### Computed values: mean nearest-neighbour distance and band gap of crystals that contain tellurium

The table lists 12 crystals that contain tellurium with their mean nearest-neighbour distance and band gap. All values were calculated with PBEsol in Quantum ESPRESSO.

```json
[
  {"crystal": "SrMgTe2 (R-3m)", "mean nearest-neighbour distance (Å)": 3.07, "band gap (eV)": 1.6},
  {"crystal": "Bi4Te3Se3 (C2)", "mean nearest-neighbour distance (Å)": 2.86, "band gap (eV)": 0.3},
  {"crystal": "CsInTe3 (P2_1/c)", "mean nearest-neighbour distance (Å)": 3.00, "band gap (eV)": 1.0},
  {"crystal": "ZnHg3Te4 (Amm2)", "mean nearest-neighbour distance (Å)": 2.73, "band gap (eV)": 0.0},
  {"crystal": "MgHgTeSe (P4/mmm)", "mean nearest-neighbour distance (Å)": 2.88, "band gap (eV)": 0.0},
  {"crystal": "LiAlTe2 (R3m)", "mean nearest-neighbour distance (Å)": 2.58, "band gap (eV)": 0.4},
  {"crystal": "MgMn3Te4 (P-4m2)", "mean nearest-neighbour distance (Å)": 2.69, "band gap (eV)": 1.2},
  {"crystal": "Zr6NiTe2 (P-62m)", "mean nearest-neighbour distance (Å)": 2.79, "band gap (eV)": 0.0},
  {"crystal": "Sc2GeTe2Se2 (C2)", "mean nearest-neighbour distance (Å)": 2.67, "band gap (eV)": 0.2},
  {"crystal": "Na2Zn2TeC (Pmm2)", "mean nearest-neighbour distance (Å)": 2.37, "band gap (eV)": 0.2},
  {"crystal": "CrCuTe2 (P-3m1)", "mean nearest-neighbour distance (Å)": 2.75, "band gap (eV)": 0.0},
  {"crystal": "Zn6Te5S (P-4m2)", "mean nearest-neighbour distance (Å)": 2.56, "band gap (eV)": 1.1}
]
```

Knowing the mean nearest-neighbour distance of a crystal here does not help to guess its band gap. 3 crystals in the table contain magnesium. Their mean band gap is 0.9 eV. The rest average 0.4 eV. Bear in mind that some of these crystals exist only on paper. Calculations of this kind cannot show which ones can be made.